Calculations with PBEsol+D3(BJ) in VASP 6.6.1 gave the density and volume per atom of 10 crystals of space group P6_3/mmc, which are collected in the table below. No calculation was needed for the mean atomic mass, which was derived from the formula of each crystal.

| crystal | density (g/cm³) | volume per atom (Å³) | mean atomic mass (u) |
|---|---|---|---|
| Re | 21.65 | 14.3 | 186.21 |
| In2Sb | 7.82 | 24.9 | 117.13 |
| Ag | 11.27 | 15.9 | 107.87 |
| Rh | 12.93 | 13.2 | 102.91 |
| Tc | 11.77 | 13.7 | 97.00 |
| TaS2 | 7.86 | 17.2 | 81.69 |
| Na3Bi | 4.07 | 28.4 | 69.49 |
| Fe2Ge | 9.00 | 11.3 | 61.44 |
| SrO | 4.41 | 19.5 | 51.81 |
| BN | 2.39 | 8.6 | 12.41 |

On the whole, where the mean atomic mass was higher, the density was higher too. This tendency did not hold for In2Sb and Tc. Although In2Sb had the higher mean atomic mass (117.13 u against 97.00 u), its density of 7.82 g/cm³ was lower than the 11.77 g/cm³ of Tc. The lower density of In2Sb compared with Tc came from packing, not mass. Its atoms took up more room (24.9 Å³ against 13.7 Å³), while their mean mass was in fact the higher. No crystal in the table exceeded Re in density (21.65 g/cm³), and none fell below BN (2.39 g/cm³).